# Films with (0001) faces and their electron affinity, minimum direct gap and ionisation energy

The table lists the electron affinity, minimum direct gap and ionisation energy of 11 films with (0001) faces. All values were calculated with PBE0@PBE in GPAW. The crystal structures had been relaxed beforehand with PBEsol.

```
crystal         crystal structure    film  electron affinity (eV)  minimum direct gap (eV)  ionisation energy (eV)
CO2(0001)                  P3_121   4.6 Å                    2.55                    8.613                    11.1
Al2O3(0001)                  R-3c  10.8 Å                    1.03                    7.282                     8.3
SiO2(0001)                 P3_221   7.3 Å                    3.97                    6.352                    10.3
AlGaO3(0001)                  R-3   8.8 Å                    2.07                    6.279                     8.3
GeO2(0001)                 P3_121   9.5 Å                    3.80                    6.246                    10.0
Y2O3(0001)                   R-3c  10.0 Å                    0.68                    4.697                     5.2
GaInO3(0001)                  R-3  14.1 Å                    3.79                    4.065                     7.9
In2S3(0001)                  R-3c   8.8 Å                    4.44                    3.433                     7.8
In2O3(0001)                  R-3c   4.9 Å                    3.77                    3.396                     7.2
Ba3GaN3(0001)              P6_3/m  11.4 Å                    1.67                    2.319                     3.9
CaMg2Bi2(0001)              P-3m1  22.8 Å                    2.57                    1.791                     4.4
```

There is a tendency for the minimum direct gap to increase with the ionisation energy. Compare In2S3(0001) and Y2O3(0001). The ionisation energy is 7.8 eV for In2S3(0001) and 5.2 eV for Y2O3(0001). The minimum direct gap of In2S3(0001), 3.433 eV, is nevertheless smaller than that of Y2O3(0001), 4.697 eV.